## Effective hole mass and band gap of sheets that contain tungsten

The table lists the effective hole mass and band gap of 6 sheets that contain tungsten. All values were calculated with PBE in CP2K. The crystal structures were relaxed beforehand with r2SCAN+D3(BJ).

```
crystal,form,hole mass (mₑ),band gap (eV)
W2MoS6,2 layers,1.101,1.229
W3SeS5,2 layers,1.033,1.228
WMoS4,2 layers,0.973,1.248
WMo2Se3S3,single layer,0.542,1.612
WMoSe2S2,single layer,0.484,1.623
W2TeSe3,2 layers,0.424,1.219
```

The effective hole mass and the band gap show no clear relation in this table. The range of band gap runs from 1.219 eV for W2TeSe3 up to 1.623 eV for WMoSe2S2.